We calculated the volume per atom, Poisson's ratio and longitudinal speed of sound of 17 crystals of space group Aem2. The calculations used MACE-MPA-0 and were run in MACE 0.3.16. The formula alone gives the mean atomic mass. No calculation was needed for it.

```
crystal       volume per atom (Å³)  Poisson's ratio  mean atomic mass (u)  longitudinal speed of sound (km/s)
ScAlGaBN4                   10.205           0.3023                    26                                 8.4
Mg2SiSnN4                   12.622           0.2825                    31                                 7.3
MgSnSeC                     20.729           0.3187                    58                                 4.8
Zn2GaAgS4                   21.251           0.3340                    55                                 4.8
La2TeSO2                    21.499           0.3368                    78                                 4.5
AlGa                        19.785           0.3736                    48                                 4.4
CuInS2                      21.942           0.3418                    61                                 4.4
ZnAg2SnS4                   23.685           0.3699                    66                                 3.9
ZnCu2GeTe4                  28.392           0.3265                    97                                 3.4
Mg2ZnHgTe3Se                32.216           0.3264                    97                                 3.4
AlInAg2Se4                  27.378           0.3733                    84                                 3.4
CsErSe3S                    28.828           0.3009                    95                                 3.4
TiZnCu2Te4                  28.547           0.3745                    94                                 3.2
ZnCdSn2Sb4                  34.173           0.3680                   113                                 3.1
CaCu2GeTe4                  29.558           0.2897                    94                                 3.0
In2CdTe2Se2                 34.022           0.2805                   108                                 2.8
ZnCu2PbTe4                  30.802           0.3905                   114                                 2.7
```

As a tendency, the volume per atom is smaller in crystals whose longitudinal speed of sound is higher. An exception to the trend: ZnCdSn2Sb4 has a higher longitudinal speed of sound than ZnCu2PbTe4 (3.1 km/s against 2.7 km/s), but a larger volume per atom (34.173 Å³ against 30.802 Å³). Of the crystals in the table, 3 contain gallium. They average 5.9 km/s in longitudinal speed of sound. The remaining crystals average 3.8 km/s.